Table of mean nearest-neighbour distance and minimum optical phonon frequency for crystals that contain sulfur

Values of mean nearest-neighbour distance and minimum optical phonon frequency for 6 crystals that contain sulfur follow. They were calculated with r2SCAN+rVV10 in VASP.

```
crystal,structure,mean nearest-neighbour distance (Å),min. optical phonon at Γ (cm⁻¹)
TiS2,P6_3/mmc,2.44,24.92
HfSeS,C2/m,2.58,56.55
InSbTe2S,R3m,2.89,32.89
SnSeS,P3m1,2.63,144.69
Ge2SeS,Pmn2_1,2.48,27.91
GaInS2,P-3m1,2.43,19.15
```

Where the mean nearest-neighbour distance is larger, the minimum optical phonon frequency is mostly higher as well. The trend does not hold for InSbTe2S and HfSeS. InSbTe2S has the larger mean nearest-neighbour distance, 2.89 Å against 2.58 Å, but its minimum optical phonon frequency is lower, 32.89 cm⁻¹ against 56.55 cm⁻¹. The mean nearest-neighbour distance is largest for InSbTe2S (2.89 Å) and smallest for GaInS2 (2.43 Å).